The lattice parameter a and band gap of 8 crystals of space group R3m that contain selenium were computed in ABINIT at the PBE level and are listed here.

| crystal | a (Å) | band gap (eV) |
|---|---|---|
| Hg2TeSe | 4.5746 | 0.00 |
| MgHgTeSe | 4.4964 | 0.20 |
| ZnHgTeSe | 4.3761 | 0.00 |
| Zn2TeSe | 4.2235 | 0.46 |
| NaBiSeS | 4.1505 | 1.28 |
| NaSbSeS | 4.0701 | 0.82 |
| NaAsSeS | 3.8585 | 0.93 |
| NaPSeS | 3.7281 | 0.63 |

Where the band gap is larger, the lattice parameter a is usually smaller. The tendency fails for NaBiSeS and NaPSeS. Although NaBiSeS has the larger band gap, 1.28 eV against 0.63 eV, its lattice parameter a of 4.1505 Å is larger than the 3.7281 Å of NaPSeS. At 4.5746 Å, the lattice parameter a of Hg2TeSe is the largest in the set, and at 3.7281 Å, that of NaPSeS is the smallest. Such calculations leave open whether all of these crystals can be made. A few exist only on paper.